This table holds calculated values of maximum shift of a host atom and maximum gap near the Fermi level for 10 oxygen vacancies. The calculations used PBE and were run in VASP.

| crystal | crystal structure | defect | max. shift of a host atom (Å) | max. gap near the Fermi level (eV) |
|---|---|---|---|---|
| InCuO2 | P6_3/mmc | O vacancy, cell of 31 atoms | 0.36 | 0.573 |
| Ba2LuNbO6 | Fm-3m | O vacancy, cell of 29 atoms | 0.12 | 2.271 |
| Si3GeO8 | Cmmm | O vacancy (site 1 of 3), cell of 23 atoms | 0.44 | 2.863 |
| ZnSiO3 | R32 | O vacancy (2-fold site), cell of 39 atoms | 0.40 | 2.048 |
| SnSiO4 | Cmmm | O vacancy (3-fold site), cell of 23 atoms | 0.24 | 2.060 |
| Y2O3 | P-3m1 | O vacancy (4-fold site), +1% biaxial strain in the (0001) plane, cell of 29 atoms | 0.06 | 2.697 |
| SiO2 | C2 | O vacancy (site 2 of 8), cell of 23 atoms | 0.36 | 4.867 |
| MgZn2O3 | P6_3mc | O vacancy (next to 4 Zn), cell of 35 atoms | 0.28 | 1.369 |
| MgZn7O8 | Pm | O vacancy (site 3 of 8), cell of 31 atoms | 0.22 | 1.636 |
| YNbO4 | P2_1 | O vacancy (site 1 of 4), cell of 23 atoms | 0.36 | 2.744 |

In these data, the maximum gap near the Fermi level does not follow the maximum shift of a host atom in any clear way. Crystals that contain silicon (4 in the table) reach a mean maximum gap near the Fermi level of 2.960 eV, compared with 1.882 eV for the rest.